The table below lists the minimum direct gap and surface energy of 7 films that contain tellurium, as they were calculated with PBEsol in ABINIT.

| crystal | crystal structure | film | minimum direct gap (eV) | surface energy (J/m²) |
|---|---|---|---|---|
| Li2Te(111) | antifluorite | 7.4 Å | 3.131 | 0.270 |
| CaPbTe2(11-20) | R-3m | 4.5 Å | 2.289 | 0.361 |
| ZnTe(110) | zinc blende | 8.6 Å | 1.841 | 0.334 |
| Sc2TeSeO(11-20) | R3m | 3.7 Å | 1.418 | 0.542 |
| Sc2GeTe3Se(010) | Imm2 | 8.7 Å | 0.662 | 0.390 |
| TeSe(100) | C2 | 22.3 Å | 0.489 | 0.534 |
| BiSbTe(11-20) | P3m1 | 6.6 Å | 0.469 | 0.417 |

In most cases, a crystal with a larger minimum direct gap than another had a lower surface energy. This did not hold for Sc2TeSeO(11-20) and BiSbTe(11-20). The minimum direct gap of Sc2TeSeO(11-20) was larger (1.418 eV against 0.469 eV), while its surface energy was higher (0.542 J/m² against 0.417 J/m²). The highest surface energy in the table was that of Sc2TeSeO(11-20), 0.542 J/m², and the lowest was that of Li2Te(111), 0.270 J/m². For the 3 crystals that contain selenium, the mean surface energy was 0.489 J/m². For the rest of the table it was 0.346 J/m².